### Point defects in crystals that contain aluminium and their maximum atomic spin moment and maximum gap near the Fermi level

This table covers 7 point defects in crystals that contain aluminium. It gives their maximum atomic spin moment and maximum gap near the Fermi level, calculated with r2SCAN. The program was the unnamed code. Structures: relaxed first with PBE, a separate method.

```
crystal    crystal structure                             defect  max. spin moment of an atom (μB)  max. gap near the Fermi level (eV)
LaYAl2O6                Imm2         Hg-doped, cell of 40 atoms                             0.225                               3.820
Al2O3                   R-3c          P-doped, cell of 40 atoms                             0.314                               2.749
AlInO3                   R3m  In interstitial, cell of 36 atoms                             0.065                               1.531
AlInCu2O4              P-3m1       Cu vacancy, cell of 31 atoms                             0.155                               1.054
Al3In2As5                 C2         Pb-doped, cell of 30 atoms                             0.085                               0.611
AlGa2As3                Imm2         Fe-doped, cell of 30 atoms                             3.521                               0.531
InAlN2                    Cm         Si-doped, cell of 36 atoms                             0.201                               0.357
```

The maximum gap near the Fermi level ranges from 0.357 eV for Si-doped InAlN2 to 3.820 eV for Hg-doped LaYAl2O6. No consistent relation between the maximum gap near the Fermi level and the maximum atomic spin moment appears in this set.